### Crystals of two elements: maximum zone-centre phonon frequency without LO shift and formation energy

Below are maximum zone-centre phonon frequency without LO shift and formation energy of 18 crystals of two elements, calculated with PW91 using GPAW.

```
crystal	structure	max. phonon at Γ, no LO shift (cm⁻¹)	formation energy (eV/atom)
PbSe	rock salt	31	-0.5739
PbS	rock salt	40	-0.5664
Mg2Bi	antifluorite	150	-0.0848
IrSi	CsCl type	164	-0.2002
CoPt	CsCl type	191	0.0962
NbBi	I4_1md	199	0.2653
NiSi	CsCl type	203	-0.2304
RuSi	CsCl type	211	-0.5607
GaSb	zinc blende	212	-0.1768
CuIr	P4/mmm	234	0.2751
CoSi	CsCl type	253	-0.3448
GaAs	wurtzite	258	-0.3406
GaP	zinc blende	353	-0.4216
InC	P6_3/mmc	468	1.3491
BAs	wurtzite	685	-0.0144
HfB2	P6/mmm	794	-1.0002
BP	wurtzite	796	-0.4257
BN	wurtzite	1116	-1.1978
```

At the top of the range in maximum zone-centre phonon frequency without LO shift stands BN with 1116 cm⁻¹. At the bottom stands PbSe with 31 cm⁻¹. In this table, maximum zone-centre phonon frequency without LO shift and formation energy show no clear relation. BN 1116 cm⁻¹, BP 796 cm⁻¹, BAs 685 cm⁻¹: one element steps down its group, and the maximum zone-centre phonon frequency without LO shift goes down with each step.